# A look at maximum zone-centre phonon frequency without LO shift and Debye temperature in crystals of space group Amm2 that contain nickel

For 10 crystals of space group Amm2 that contain nickel, we calculated the maximum zone-centre phonon frequency without LO shift and Debye temperature with PET-OMat-S, using UPET 0.3.1, and gathered the results in the table.

```
crystal      max. phonon at Γ, no LO shift (cm⁻¹)  elastic Debye temperature (K)
Fe2Ni4PdPt                                  256.0                          395.1
Hf2NiCu                                     213.3                          238.3
Ni2CuSn                                     243.4                          331.3
Cd3NiS4                                     295.7                          219.5
Ni5IrWMo                                    255.5                          396.4
SrTiZnNi2                                   274.5                          238.2
NiPtIr2Si4                                  414.8                          346.9
Al3NiPtMo                                   377.0                          405.1
MnFe2Ni2Pd3                                 245.4                          359.9
Zn2CdNiO4                                   547.2                          269.1
```

Of all the crystals here, Al3NiPtMo has the highest Debye temperature (405.1 K) and Cd3NiS4 the lowest (219.5 K). In this table, Debye temperature and maximum zone-centre phonon frequency without LO shift show no clear connection. Among the 3 crystals that contain platinum, the mean Debye temperature is 382.4 K. The remaining crystals average 293.2 K.